### Point defects in crystals that contain phosphorus, distance to the site's neighbours, change in volume per atom and maximum gap near the Fermi level from calculation

Table contents: distance to the site's neighbours, change in volume per atom and maximum gap near the Fermi level of 7 point defects in crystals that contain phosphorus, from r2SCAN calculations performed with VASP.

| crystal | crystal structure | defect | mean distance to neighbours (Å) | change in volume (%) | max. gap near the Fermi level (eV) |
|---|---|---|---|---|---|
| Ga2AsP | P3m1 | Se-doped, cell of 32 atoms | 2.55 | 1.5 | 0.82 |
| Al2In3As2P3 | Cm | 11.1% Si | 2.54 | 0.5 | 1.39 |
| CdP2 | I4_122 | 12.5% Ag | 2.56 | −0.9 | 0.88 |
| Al5GaAs3P3 | P3m1 | S-doped, cell of 36 atoms | 2.45 | −0.2 | 1.30 |
| Al3Ga2P5 | R3m | 16.7% Si | 2.28 | −0.7 | 1.64 |
| Al4Ga2As3P3 | Pm | Te-doped, cell of 24 atoms | 2.67 | 2.2 | 1.74 |
| AlGa2InP4 | Cm | 25% Ge | 2.44 | 1.0 | 0.56 |

No clear relation between maximum gap near the Fermi level and distance to the site's neighbours is apparent in this set.